Calculations with AM05 in VASP were carried out for 7 crystals that contain selenium. The table gives the resulting effective electron mass, band gap and effective hole mass. All calculations were performed on structures that had been relaxed beforehand with PBE. The mean atomic mass is obtained from the composition and does not depend on the calculations.

| crystal | electron mass (mₑ) | band gap (eV) | mean atomic mass (u) | hole mass (mₑ) |
|---|---|---|---|---|
| GaAgSeS (Pc) | 0.1 | 0.42 | 72 | 0.197 |
| GaAgSeS (C2) | 0.1 | 0.48 | 72 | 0.219 |
| LiYTeSe (P3m1) | 0.5 | 0.99 | 76 | 0.359 |
| Zn6SeS5 (P3m1) | 0.2 | 1.48 | 53 | 0.416 |
| Hf4SeS7 (R3m) | 0.3 | 0.50 | 85 | 0.483 |
| Li2GeSe3 (Cc) | 0.4 | 1.58 | 54 | 0.577 |
| Na3SbSe2S2 (Fmm2) | 0.8 | 1.36 | 52 | 0.838 |

At the two ends of the range in effective hole mass are GaAgSeS (Pc), with 0.197 mₑ, and Na3SbSe2S2, with 0.838 mₑ. A larger effective electron mass mostly goes together with a larger effective hole mass in this table. The tendency does not hold for LiYTeSe and Hf4SeS7: with 0.5 mₑ the effective electron mass of LiYTeSe is larger than the 0.3 mₑ of Hf4SeS7, while the effective hole mass of LiYTeSe, 0.359 mₑ, is smaller than that of Hf4SeS7, 0.483 mₑ.